# Point defects in crystals that contain scandium: distance to the site's neighbours and change in volume per atom

In this section we turn to 16 point defects in crystals that contain scandium, whose distance to the site's neighbours and change in volume per atom were calculated with PET-OMAD-S using UPET and are set out in the table below.

| crystal | crystal structure | defect | mean distance to neighbours (Å) | change in volume (%) |
|---|---|---|---|---|
| Sc9ZrIn2 | P4/mmm | 11.1% Hf | 3.1248 | −0.9 |
| ScTaMo4 | F-43m | Zr-doped, cell of 24 atoms | 3.1172 | 0.2 |
| ScAu2 | I4/mmm | Mg-doped, cell of 27 atoms | 2.8731 | −0.3 |
| LiScSn | half-Heusler | Cd-doped, cell of 24 atoms | 2.8321 | 2.2 |
| YScGaAu | P-43m | Ti-doped, cell of 32 atoms | 2.7515 | −1.7 |
| LiScTaS4 | P2/m | 6.25% Cl | 2.7262 | 1.1 |
| YScAlN3 | P3m1 | 3.7% Se | 2.5191 | 2.8 |
| Sc2PCl3 | P4/mmm | 8.33% S | 2.5010 | 0.3 |
| MgSc2Se4 | I4_1/amd | Cu-doped, cell of 28 atoms | 2.4180 | −2.2 |
| YScInN3 | Imm2 | O-doped, cell of 30 atoms | 2.3859 | −0.1 |
| ScAlN2 | C2/m | Pb-doped, cell of 24 atoms | 2.3097 | 6.0 |
| Sc3InN4 | C2/m | Sn-doped, cell of 48 atoms | 2.2340 | −0.2 |
| Sc3Ga2InN6 | Cm | Zn-doped, cell of 24 atoms | 2.2209 | 0.4 |
| YSc2N3 | P-3m1 | Ti-doped, cell of 36 atoms | 2.1751 | −2.4 |
| ScGaCu2O4 | P-3m1 | Zn-doped, cell of 32 atoms | 2.1144 | 0.9 |
| LaScAlBiO6 | R3 | Zn-doped, cell of 40 atoms | 2.0903 | 2.1 |

Among these crystals the distance to the site's neighbours is largest for Sc9ZrIn2 with 11.1% Hf, at 3.1248 Å, and smallest for Zn-doped LaScAlBiO6, at 2.0903 Å. As far as this set of crystals is concerned, the distance to the site's neighbours gives no clear indication of the change in volume per atom. A mean distance to the site's neighbours of 2.3074 Å is found for the 6 crystals that contain nitrogen, and of 2.6549 Å for the rest.